Elastic constant C13, estimated Vickers hardness and longitudinal speed of sound of crystals of space group P3m1

Using MACE with MACE-MPA-0, I obtained elastic constant C13, estimated Vickers hardness and longitudinal speed of sound for 11 crystals of space group P3m1. These are listed in the table.

```json
[
  {"crystal": "AlGa3In4N8", "C13 (GPa)": 75.97, "estimated Vickers hardness (GPa)": 9, "longitudinal speed of sound (km/s)": 5.8},
  {"crystal": "GaBPN", "C13 (GPa)": 42.70, "estimated Vickers hardness (GPa)": 9, "longitudinal speed of sound (km/s)": 6.5},
  {"crystal": "GaB2P3", "C13 (GPa)": 74.41, "estimated Vickers hardness (GPa)": 7, "longitudinal speed of sound (km/s)": 6.9},
  {"crystal": "GaB3As4", "C13 (GPa)": 86.03, "estimated Vickers hardness (GPa)": 7, "longitudinal speed of sound (km/s)": 5.6},
  {"crystal": "SiGe11", "C13 (GPa)": 37.99, "estimated Vickers hardness (GPa)": 7, "longitudinal speed of sound (km/s)": 5.2},
  {"crystal": "Si4GeSn", "C13 (GPa)": 47.69, "estimated Vickers hardness (GPa)": 5, "longitudinal speed of sound (km/s)": 5.8},
  {"crystal": "InB2As2P", "C13 (GPa)": 74.10, "estimated Vickers hardness (GPa)": 4, "longitudinal speed of sound (km/s)": 4.8},
  {"crystal": "AlGa3SbAs3", "C13 (GPa)": 29.68, "estimated Vickers hardness (GPa)": 4, "longitudinal speed of sound (km/s)": 4.4},
  {"crystal": "Al2Ga4As5N", "C13 (GPa)": 46.05, "estimated Vickers hardness (GPa)": 4, "longitudinal speed of sound (km/s)": 4.9},
  {"crystal": "AlGa2SbAs2", "C13 (GPa)": 30.75, "estimated Vickers hardness (GPa)": 4, "longitudinal speed of sound (km/s)": 4.4},
  {"crystal": "Al5BSb6", "C13 (GPa)": 36.43, "estimated Vickers hardness (GPa)": 4, "longitudinal speed of sound (km/s)": 4.6}
]
```

I find the highest elastic constant C13 for GaB3As4 (86.03 GPa) and the lowest for AlGa3SbAs3 (29.68 GPa). On the whole, a higher longitudinal speed of sound goes with a higher elastic constant C13 in this table. GaBPN and GaB3As4 are an exception. GaBPN has the higher longitudinal speed of sound (6.5 km/s against 5.6 km/s). Yet its elastic constant C13 is lower, at 42.70 GPa against 86.03 GPa. For the 3 crystals that contain antimony, the elastic constant C13 averages 32.29 GPa. For all other crystals in the table it averages 60.62 GPa.